## Calculated volume per atom, Fermi velocity and lattice parameter c of crystals of the WC type

Calculations with vdW-DF-cx in SIESTA gave the volume per atom, Fermi velocity and lattice parameter c shown below for 8 crystals of the WC type.

<table>
<tr><th>crystal</th><th>volume per atom (Å³)</th><th>mean Fermi velocity (×10⁵ m/s)</th><th>c (Å)</th></tr>
<tr><td>NbAs</td><td>17.5</td><td>3.3</td><td>3.491</td></tr>
<tr><td>InP</td><td>21.8</td><td>8.4</td><td>3.458</td></tr>
<tr><td>HfAl</td><td>19.3</td><td>3.7</td><td>4.845</td></tr>
<tr><td>WN</td><td>10.2</td><td>7.2</td><td>2.899</td></tr>
<tr><td>RuMo</td><td>14.5</td><td>5.1</td><td>4.413</td></tr>
<tr><td>NbS</td><td>15.4</td><td>5.7</td><td>3.315</td></tr>
<tr><td>MoP</td><td>14.4</td><td>6.2</td><td>3.199</td></tr>
<tr><td>TiCu</td><td>13.9</td><td>3.0</td><td>4.539</td></tr>
</table>

The Fermi velocity ranges from 3.0 ×10⁵ m/s for TiCu to 8.4 ×10⁵ m/s for InP. Most crystals with a higher Fermi velocity show a smaller lattice parameter c. The tendency does not hold for InP and MoP. Although InP has the higher Fermi velocity, 8.4 ×10⁵ m/s against 6.2 ×10⁵ m/s, its lattice parameter c of 3.458 Å is larger than the 3.199 Å of MoP.